Calculations with LDA, carried out in Elk, provided the band gap and effective electron mass of the 6 crystals that contain platinum given in the table. The structures used here were obtained from a previous relaxation with PBE.

| crystal | band gap (eV) | electron mass (mₑ) |
|---|---|---|
| ScPtSb | 0.49 | 0.1 |
| HfPtGe | 0.94 | 0.2 |
| TiPtSn | 0.75 | 0.6 |
| HfPtSn | 0.88 | 0.8 |
| ZrPtSn | 0.96 | 0.9 |
| ZrPtGe | 1.19 | 1.1 |

The effective electron mass ranges from 0.1 mₑ for ScPtSb to 1.1 mₑ for ZrPtGe. Where the effective electron mass is larger, the band gap is mostly larger too. An exception to this trend is TiPtSn: its effective electron mass is larger than that of HfPtGe (0.6 mₑ vs 0.2 mₑ), yet its band gap is smaller (0.75 eV vs 0.94 eV). Band gaps calculated with LDA are usually smaller than measured ones.